# Maximum zone-centre phonon frequency without LO shift and density of crystals that contain caesium

The table lists the maximum zone-centre phonon frequency without LO shift and density of 8 crystals that contain caesium. All values were calculated with PET-OMAD-S in UPET.

| crystal | max. phonon at Γ, no LO shift (cm⁻¹) | density (g/cm³) |
|---|---|---|
| CsNa2 (P6_3/mmc) | 119.57 | 1.840 |
| Cs2HfI6 (Fm-3m) | 150.53 | 5.266 |
| CsS2 (I4/mmm) | 594.22 | 3.261 |
| Cs2CuAsBr6 (P4/mmm) | 152.83 | 4.936 |
| Cs4TiSe4 (P-43m) | 326.32 | 4.215 |
| CsKAgAuCl6 (F-43m) | 276.47 | 4.446 |
| Cs2Ba2BrCl5 (Cmmm) | 225.29 | 3.097 |
| CsLuS2 (R-3m) | 256.41 | 5.747 |

The highest density here is 5.747 g/cm³, for CsLuS2. The lowest is 1.840 g/cm³, for CsNa2. In this set, the density does not follow the maximum zone-centre phonon frequency without LO shift in any clear way.